The band gaps of crystals of three elements from calculation

The following table gives 8 crystals of three elements together with their band gaps, as obtained from WC calculations run in FLEUR. Keep in mind that a different method, LDA, was used to relax the crystal structures before these calculations were done. Unlike the other columns, the mean atomic mass needs no calculation of this kind, since it is fixed by the formula.

| crystal | band gap (eV) | mean atomic mass (u) |
|---|---|---|
| Si3SnO8 (Cmmm) | 3.68 | 27.6 |
| MoSiGe (Cm) | 0.00 | 65.6 |
| CaSnO3 (Amm2) | 1.71 | 41.4 |
| CrWB2 (Amm2) | 0.00 | 64.4 |
| SrClF (half-Heusler) | 6.08 | 47.4 |
| ZrHfO4 (P-4m2) | 4.21 | 55.6 |
| HfTiN2 (P4/mmm) | 0.00 | 63.6 |
| LaSc3B (Pm-3m) | 0.00 | 56.9 |

A larger band gap and a lower mean atomic mass tend to go together in these crystals, even if not every crystal fits the pattern. One exception is worth pointing out: SrClF has a larger band gap than Si3SnO8 (6.08 eV against 3.68 eV), but its mean atomic mass is higher, 47.4 u compared with 27.6 u. We see a further exception when ZrHfO4 is compared with CaSnO3. Here ZrHfO4 has the larger band gap, 4.21 eV against 1.71 eV for CaSnO3. Its mean atomic mass, however, is higher: 55.6 u for ZrHfO4 and 41.4 u for CaSnO3.